Screening of crystals that contain copper by mean nearest-neighbour distance, density and net spin moment per atom

We ran PBEsol calculations in VASP 6.6.1 for 16 crystals that contain copper. The table gives the resulting mean nearest-neighbour distance, density and net spin moment per atom for each of them.

| crystal | structure | mean nearest-neighbour distance (Å) | density (g/cm³) | net moment per atom (μB) |
|---|---|---|---|---|
| Fe4NiCu2Pt | Amm2 | 2.4969 | 10.66 | 1.446 |
| Mn2AlCu | Pmmm | 2.5658 | 6.71 | 1.340 |
| Co3Cu | R-3m | 2.4327 | 9.41 | 1.168 |
| Co5CuPt2 | P3m1 | 2.4884 | 12.95 | 1.106 |
| Mn2Cu2GeSb | Pmm2 | 2.5246 | 8.14 | 0.894 |
| Fe4CoCuO8 | F-43m | 1.8998 | 6.07 | 0.571 |
| V2CuS4 | spinel | 2.2457 | 4.27 | 0.399 |
| ZnCu3F8 | Cmmm | 2.0029 | 4.99 | 0.250 |
| RbVCuN2 | P-4m2 | 2.1580 | 4.80 | 0.175 |
| TiNi2Cu | R3m | 2.4965 | 7.99 | 0.134 |
| ZnAl4CuO8 | F-43m | 1.9198 | 4.57 | 0.071 |
| Co2Cu3AgSn2 | R3m | 2.5552 | 9.68 | 0.061 |
| Ba2CuB6O12 | R-3 | 1.5215 | 4.17 | 0.048 |
| La4CuPtO8 | Cmmm | 2.1972 | 7.80 | 0.021 |
| FeCuSO | Cm | 1.9961 | 5.44 | 0.000 |
| Na2Cu2TeO6 | C2/m | 2.0142 | 4.83 | 0.000 |

As a rule, though not without exceptions, a crystal with a higher density in this table also has a larger mean nearest-neighbour distance. Compare Fe4CoCuO8 with V2CuS4: the density is higher for Fe4CoCuO8 (6.07 g/cm³ against 4.27 g/cm³), while the mean nearest-neighbour distance is smaller (1.8998 Å against 2.2457 Å). Co5CuPt2 and Mn2AlCu break the pattern as well: Co5CuPt2 has the higher density (12.95 g/cm³ against 6.71 g/cm³), yet its mean nearest-neighbour distance is smaller than that of Mn2AlCu (2.4884 Å against 2.5658 Å). The mean density is 10.47 g/cm³ among the 3 crystals that contain platinum and 6.24 g/cm³ among the rest.